Computed values for crystals of space group P6_3/mcm: Poisson's ratio, transverse speed of sound, elastic constant C33 and maximum zone-centre phonon frequency without LO shift

The table covers 8 crystals of space group P6_3/mcm. Its columns give the Poisson's ratio, transverse speed of sound, elastic constant C33 and maximum zone-centre phonon frequency without LO shift, as calculated with PET-OMat-S in UPET.

\begin{tabular}{lrrrr}
\hline
crystal & Poisson's ratio & transverse speed of sound (km/s) & C33 (GPa) & max. phonon at Γ, no LO shift (cm⁻¹) \\
\hline
Nb5C6 & 0.2758 & 4.319 & 369 & 678.5 \\
W5Ge3 & 0.3743 & 1.980 & 361 & 300.9 \\
Hf3Ga3Mo2 & 0.2875 & 2.530 & 279 & 256.7 \\
Nb5P6 & 0.2967 & 3.091 & 168 & 396.9 \\
Mn5Ga3 & 0.2711 & 2.386 & 136 & 316.0 \\
Mn5Sn3 & 0.2899 & 1.978 & 126 & 260.9 \\
Th5Sn3 & 0.3023 & 1.772 & 123 & 147.1 \\
La5Pb3Br & 0.2698 & 1.797 & 54 & 153.8 \\
\hline
\end{tabular}

The maximum zone-centre phonon frequency without LO shift ranges from 147.1 cm⁻¹ for Th5Sn3 to 678.5 cm⁻¹ for Nb5C6. The table shows a tendency. The higher the maximum zone-centre phonon frequency without LO shift, the higher the transverse speed of sound, in most cases. W5Ge3 and Hf3Ga3Mo2 are an exception. W5Ge3 has the higher maximum zone-centre phonon frequency without LO shift (300.9 cm⁻¹ against 256.7 cm⁻¹). Yet its transverse speed of sound is lower, at 1.980 km/s against 2.530 km/s.